**Data: volume per atom and formation energy of crystals that contain thulium**

The table lists volume per atom and formation energy for 9 crystals that contain thulium, calculated with PBE in VASP. The mean atomic mass is not a calculated result. It follows from the formula. PBE usually gives volumes slightly larger than measured, and so densities slightly too low.

| crystal | volume per atom (Å³) | formation energy (eV/atom) | mean atomic mass (u) |
|---|---|---|---|
| Tm4Al16Fe3 (P4/mmm) | 17.4 | -0.40 | 55 |
| Tm2Ni21B6 (Fm-3m) | 10.3 | -0.36 | 56 |
| Tm2Ni3Si5 (Ibam) | 14.8 | -0.78 | 65 |
| TmFeSi2 (Immm) | 15.5 | -0.58 | 70 |
| TmNi4Ge12 (Im-3) | 17.3 | -0.17 | 75 |
| NdTm2Ga6Co9 (P6/mmm) | 14.9 | -0.36 | 79 |
| TmFePd3C (Pnma) | 15.0 | -0.15 | 93 |
| Tm3Fe4Ge4 (Immm) | 16.9 | -0.50 | 93 |
| Tm4Fe4Ge7 (Fmm2) | 16.8 | -0.54 | 94 |

No clear connection between mean atomic mass and volume per atom is apparent here. Volume per atom: maximum 17.4 Å³ (Tm4Al16Fe3), minimum 10.3 Å³ (Tm2Ni21B6).